**Densities of states near the Fermi level calculated for crystals of space group P-3m1**

For this part of the report, 8 crystals of space group P-3m1 were calculated with PW91 in FLEUR MaX-R8.1, and their densities of states near the Fermi level are given in the table. The crystal structures used here had been relaxed beforehand with r2SCAN. Unlike the other columns, the mean atomic mass did not come from the calculations, since it follows from the formula alone.

| crystal | DOS within 0.2 eV of the Fermi level (states/eV per atom) | mean atomic mass (u) |
|---|---|---|
| Rh3Mo2 | 1.3 | 100.13 |
| Pt3Mo2 | 1.3 | 155.43 |
| PtMo | 1.1 | 145.52 |
| RuMo | 1.0 | 98.51 |
| Ru3Mo2 | 1.0 | 99.02 |
| IrMo | 0.9 | 144.09 |
| Zn2CdSb2 | 0.3 | 97.34 |
| CaZn2Sb2 | 0.0 | 82.87 |

I found that a higher density of states near the Fermi level usually went together with a higher mean atomic mass. An exception to this was Rh3Mo2: its density of states near the Fermi level (1.3 states/eV per atom) was higher than that of PtMo (1.1 states/eV per atom), but its mean atomic mass (100.13 u) was lower than that of PtMo (145.52 u).